We calculated the estimated Vickers hardness, longitudinal speed of sound and formation energy of 13 crystals that contain gallium with MACE-MPA-0+D3(BJ). The runs were done in MACE. The table shows the results.

| crystal | estimated Vickers hardness (GPa) | longitudinal speed of sound (km/s) | formation energy (eV/atom) |
|---|---|---|---|
| Ga5BN6 (R3) | 15.45 | 7.22 | −0.617 |
| AlGa2In3N6 (P1) | 10.32 | 6.06 | −0.478 |
| Ga4InP5 (R3m) | 5.75 | 5.53 | −0.341 |
| Al2GaSbAsP (P1) | 5.26 | 5.49 | −0.318 |
| GaIn5N6 (P3m1) | 8.19 | 5.44 | −0.110 |
| Ga6SbAs2P3 (Cm) | 5.88 | 5.14 | −0.300 |
| Ga3In3AsP5 (Cm) | 5.11 | 5.09 | −0.263 |
| GaAlSb2 (Pmn2_1) | 3.92 | 4.35 | −0.102 |
| GaInAs2 (P3m1) | 3.73 | 4.12 | −0.221 |
| Ga3InSb4 (P-43m) | 3.39 | 3.82 | −0.086 |
| Ga2InSb2As (Cm) | 3.39 | 3.81 | −0.114 |
| GaIn3Sb2As2 (P-4m2) | 3.08 | 3.79 | −0.120 |
| AlGaIn8Sb10 (Cm) | 2.80 | 3.59 | −0.050 |

The longitudinal speed of sound and the formation energy tend to move in opposite directions. A higher longitudinal speed of sound mostly goes with a lower formation energy. Compare GaIn5N6 and GaInAs2. GaIn5N6 has a higher longitudinal speed of sound, 5.44 km/s against 4.12 km/s. Yet its formation energy is higher, −0.110 eV/atom against −0.221 eV/atom. A further exception is GaAlSb2 compared with GaIn3Sb2As2. The longitudinal speed of sound of GaAlSb2 is higher, 4.35 km/s compared with 3.79 km/s. Yet its formation energy, −0.102 eV/atom, is higher than the −0.120 eV/atom of GaIn3Sb2As2. The formation energy is highest for AlGaIn8Sb10 (−0.050 eV/atom) and lowest for Ga5BN6 (−0.617 eV/atom).